The density, maximum zone-centre phonon frequency without LO shift and minimum optical phonon frequency shown below for 12 crystals that contain oxygen were calculated with SevenNet-l3i5, with every run done in SevenNet 0.13.0.

| crystal | structure | density (g/cm³) | max. phonon at Γ, no LO shift (cm⁻¹) | min. optical phonon at Γ (cm⁻¹) |
|---|---|---|---|---|
| Zn2HgO3 | Cm | 7.36 | 520.6 | 15 |
| Ba2YAg3O6 | P4/mmm | 6.13 | 659.6 | -82 |
| Ba3Ti2SnO9 | Amm2 | 6.24 | 689.8 | -262 |
| ZrZn2GeO6 | R3 | 5.86 | 697.5 | 66 |
| ZrHfO4 | Cmmm | 7.09 | 758.6 | 109 |
| HfTi2VO8 | Cmmm | 5.66 | 766.8 | -87 |
| NaAl2CuO4 | P-6m2 | 3.93 | 781.8 | -117 |
| TaSn2BiO6 | Fm-3m | 7.70 | 798.0 | -220 |
| WSbO5 | Pnma | 5.18 | 962.2 | -110 |
| Ga2CdSiO6 | P-6m2 | 5.05 | 965.6 | -277 |
| TiAl2PbO6 | P4/mmm | 6.65 | 968.6 | -377 |
| Ag2PdSiO4 | I-4m2 | 7.07 | 993.0 | -532 |

Crystals with a higher minimum optical phonon frequency tend to have a lower maximum zone-centre phonon frequency without LO shift, though not without exceptions. Compare ZrHfO4 and Ba2YAg3O6. The minimum optical phonon frequency of ZrHfO4 (109 cm⁻¹) is higher than that of Ba2YAg3O6 (-82 cm⁻¹), but the maximum zone-centre phonon frequency without LO shift of ZrHfO4 (758.6 cm⁻¹) is higher than that of Ba2YAg3O6 (659.6 cm⁻¹). In the phonon table, any negative frequency should be taken as an imaginary one. A structure with imaginary frequencies is not stable in the form that was computed.